## Table of effective hole mass and minimum direct gap for crystals that contain zinc

The effective hole mass and minimum direct gap were calculated for 15 crystals that contain zinc. The method is LDA. The program is VASP 6.6.1. The structures come from an earlier relaxation with PBEsol.

```
crystal      structure  hole mass (mₑ)  minimum direct gap (eV)
CaZnW2O8            P2            2.52                    3.229
MgZnW2O8            P2            2.33                    3.099
ZnAl3GaCdO8        R3m            0.99                    2.877
Ta2ZnO6       P4_2/mnm            1.86                    2.716
Mg3Zn2O5          R-3m            1.18                    2.418
ZnH4SeN2          P2_1            0.53                    2.323
ZnTeH4N2          P2_1            0.41                    2.118
ScZnInO4           R3m            1.92                    1.838
Mg2ZnPbTe4          Cm            0.54                    1.513
Zn2GeSnO6           R3            2.37                    1.440
Zn3TeO6             R3            1.85                    1.243
Mg2ZnHgTe4          Cm            0.28                    0.819
MgZn3Hg2S6          Cm            0.35                    0.809
Zn3HgTe4            Cm            0.13                    0.512
Zn3HgSe4            Cm            0.12                    0.359
```

The largest value of the effective hole mass is 2.52 mₑ, for CaZnW2O8. The smallest is 0.12 mₑ, for Zn3HgSe4. Crystals with a larger effective hole mass mostly have a larger minimum direct gap. One exception is Zn2GeSnO6. It has a larger effective hole mass than ZnAl3GaCdO8 (2.37 mₑ against 0.99 mₑ), but a smaller minimum direct gap (1.440 eV against 2.877 eV). Compare MgZnW2O8 (effective hole mass 2.33 mₑ) with Zn2GeSnO6 (effective hole mass 2.37 mₑ). The effective hole mass is nearly the same. The minimum direct gap is not: 3.099 eV against 1.440 eV. Whether all of these crystals can be made is not settled by these calculations. Some are only on paper.